Young's modulus, volume per atom and maximum zone-centre phonon frequency without LO shift across crystals that contain silicon

Here are 11 crystals that contain silicon with their Young's modulus, volume per atom and maximum zone-centre phonon frequency without LO shift. These values come from PET-OMAD-S calculations run in UPET.

| crystal | structure | Young's modulus (GPa) | volume per atom (Å³) | max. phonon at Γ, no LO shift (cm⁻¹) |
|---|---|---|---|---|
| Ta2Ru3MoSi3 | Amm2 | 291.6 | 14.2 | 443.41 |
| Ta2SiC | P4/mmm | 237.5 | 13.8 | 504.22 |
| Zr2SiGe | P2_1/m | 198.5 | 17.8 | 382.74 |
| Mg4HfSi2SnN8 | P1 | 185.0 | 12.1 | 856.31 |
| SiGePbN4 | I2_12_12_1 | 160.2 | 12.4 | 861.60 |
| Ti7TaSi8 | Pmmm | 135.0 | 14.3 | 389.00 |
| SrAu2Si2 | I4/mmm | 112.5 | 19.4 | 386.55 |
| Si5Ge5Sn2 | Cm | 89.0 | 23.2 | 440.00 |
| SiGe4Sn | C2 | 80.8 | 21.4 | 356.89 |
| BaLaSi4 | P2/m | 60.1 | 22.4 | 422.21 |
| SiSb2 | Pa-3 | 52.3 | 24.3 | 250.57 |

As a rough rule, crystals with a higher Young's modulus here tend to have a smaller volume per atom, though not in every case. Ta2Ru3MoSi3 and Mg4HfSi2SnN8 go against the trend. The Young's modulus is higher for Ta2Ru3MoSi3 (291.6 GPa versus 185.0 GPa), but the volume per atom of Ta2Ru3MoSi3 (14.2 Å³) is larger than that of Mg4HfSi2SnN8 (12.1 Å³).

Likewise, Zr2SiGe does not follow the pattern when compared with SiGePbN4. Its Young's modulus is higher, at 198.5 GPa against 160.2 GPa, while its volume per atom, at 17.8 Å³, is larger than that of SiGePbN4, which is 12.4 Å³. The 3 crystals that contain tantalum have a mean Young's modulus of 221.4 GPa, and the rest have a mean of 117.3 GPa.